Data on crystals of space group R3m that contain nitrogen: effective electron mass, density and minimum direct gap

The effective electron mass, density and minimum direct gap of the 18 crystals of space group R3m that contain nitrogen in the following table are calculated values, obtained with PBE as implemented in VASP.

```
crystal     electron mass (mₑ)  density (g/cm³)  minimum direct gap (eV)
Sc4In3N7                   0.5             6.06                     1.40
AlB3N4                     0.5             3.38                     3.98
Sc3GaInN5                  0.5             5.63                     1.75
Ga4InN5                    0.1             6.11                     0.52
Sc4AlIn2N7                 0.5             5.50                     1.73
ScGaIn3N5                  0.1             5.87                     0.33
SrCaNCl                    0.6             3.43                     2.14
ZnSiN2                     0.2             4.68                     0.58
YSc3InN5                   0.4             5.44                     1.35
KNO3                       2.6             2.02                     2.97
ScAlGa2N4                  0.4             5.61                     1.97
Sc3AlInN5                  0.5             5.13                     1.66
Si4GePbN8                  0.3             6.03                     0.98
Sc2Al2BN5                  1.8             3.29                     2.16
Sc4GaN5                    0.3             3.76                     2.37
Sc4InN5                    0.3             4.06                     1.80
Si4GeSnN8                  0.3             5.15                     2.18
Y2Sc2GaN5                  0.3             5.44                     1.17
```

The density is highest for Ga4InN5, at 6.11 g/cm³, and lowest for KNO3, at 2.02 g/cm³. The density and the minimum direct gap tend to move in opposite directions: where the density is higher, the minimum direct gap is mostly smaller. The tendency does not hold for every pair. Sc3GaInN5 has the higher density (5.63 g/cm³ against 4.68 g/cm³ for ZnSiN2), yet its minimum direct gap of 1.75 eV is larger than that of ZnSiN2, at 0.58 eV. ScAlGa2N4 and Sc3AlInN5 likewise depart from the tendency, since ScAlGa2N4 has the higher density (5.61 g/cm³ versus 5.13 g/cm³) while its minimum direct gap of 1.97 eV is larger than the 1.66 eV found for Sc3AlInN5. Similar densities, 3.38 g/cm³ for AlB3N4 and 3.43 g/cm³ for SrCaNCl, go here with distinctly different minimum direct gaps, 3.98 eV and 2.14 eV. Averaged over the 8 entries that contain indium, the density is 5.47 g/cm³, compared with 4.28 g/cm³ for the rest. The densities here are likely slightly too low, as PBE usually gives volumes slightly larger than measured.